**Debye temperature and mean nearest-neighbour distance of crystals that contain indium**

Here we have calculated the Debye temperature and mean nearest-neighbour distance for 15 crystals that contain indium, using r2SCAN as the method and VASP as the program, and collected the results in a table.

```
crystal                    elastic Debye temperature (K)  mean nearest-neighbour distance (Å)
GaIn3N4 (Pm-3m)                                   536.75                                2.289
AlIn3N4 (P-43m)                                   455.68                                2.008
ScInO3 (cubic perovskite)                         418.58                                2.178
GaInP2 (R3m)                                      361.63                                2.409
AlIn3P4 (P-43m)                                   343.12                                2.451
In4AsP3 (Pm)                                      287.30                                2.566
GaInAs2 (P4/mmm)                                  283.77                                2.791
In2CdSnAsP3 (Cm)                                  282.41                                2.549
Y2InCu (P4/mmm)                                   274.79                                3.154
In2CdSiAs4 (I-42m)                                272.28                                2.473
Al2In2BiAs3 (Pm)                                  265.74                                2.535
In4SbAs2P (P-42m)                                 240.77                                2.637
GaIn2Sb3 (P3m1)                                   216.43                                2.749
In4GeSb2Te (I-42m)                                202.37                                2.718
GaInHgTe4 (I-4)                                   162.00                                2.705
```

If we sort the table by Debye temperature, GaIn3N4 comes out on top with 536.75 K, and GaInHgTe4 sits at the bottom with 162.00 K. As a rule of thumb for this table, a higher Debye temperature mostly comes with a smaller mean nearest-neighbour distance, even if not every pair of crystals follows it. An exception can be found in GaInAs2 and Al2In2BiAs3. With 283.77 K, GaInAs2 has a higher Debye temperature than Al2In2BiAs3 with 265.74 K, yet its mean nearest-neighbour distance (2.791 Å) is larger than the mean nearest-neighbour distance of Al2In2BiAs3 (2.535 Å). The mean Debye temperature is 219.86 K for the 3 crystals that contain antimony and 328.67 K for the crystals that remain.